This table gives 15 films that contain mercury with their band gap, mean nearest-neighbour distance and surface energy, calculated in the unnamed code with PBE.

| crystal | crystal structure | film | band gap (eV) | mean nearest-neighbour distance (Å) | surface energy (J/m²) |
|---|---|---|---|---|---|
| Sr3Hg2(100) | P4/mbm | 13.7 Å | 0.0 | 3.38 | 0.48 |
| NaHg2(11-20) | P6/mmm | 10.3 Å | 0.0 | 3.14 | 0.31 |
| GaHg2PtPb2(11-20) | R-3m | 4.7 Å | 0.0 | 2.76 | 0.33 |
| FeHgPt2(110) | P4/mmm | 8.1 Å | 0.0 | 2.66 | 1.28 |
| Au9HgSn2(100) | C2 | 8.7 Å | 0.0 | 2.80 | 0.42 |
| Ba4CdHgSn2(10-10) | R-3m | 3.5 Å | 0.0 | 3.37 | 0.46 |
| Hg3TeS2(11-20) | P3m1 | 8.8 Å | 0.7 | 2.56 | 0.06 |
| HgTe(10-10) | P3_221 | 17.8 Å | 0.8 | 2.73 | 0.17 |
| Cd2Hg2Te3Se(11-20) | R3m | 9.3 Å | 0.9 | 2.74 | 0.14 |
| Cd2HgTe2Se(010) | Imm2 | 9.2 Å | 1.0 | 2.73 | 0.16 |
| CdHgS2(11-20) | R3m | 8.4 Å | 1.1 | 2.51 | 0.25 |
| ZnHg2TeS2(100) | Imm2 | 4.3 Å | 1.6 | 2.41 | 0.11 |
| CdHgSeS(11-20) | P3m1 | 4.3 Å | 1.8 | 2.51 | 0.15 |
| CdHgTeSe(11-20) | P3m1 | 4.5 Å | 1.8 | 2.65 | 0.10 |
| ZnHgO2(11-20) | P3m1 | 3.4 Å | 1.9 | 1.89 | 0.21 |

Band gap tends to be smaller where surface energy is higher. One exception: the surface energy of ZnHgO2(11-20) is higher than that of Hg3TeS2(11-20), 0.21 J/m² against 0.06 J/m², yet its band gap, 1.9 eV, is larger than 0.7 eV. Of all entries, FeHgPt2(110) has the highest surface energy, 1.28 J/m², and Hg3TeS2(11-20) the lowest surface energy, 0.06 J/m². Mean surface energy: 0.12 J/m² for the 6 crystals that contain tellurium, 0.43 J/m² for the others.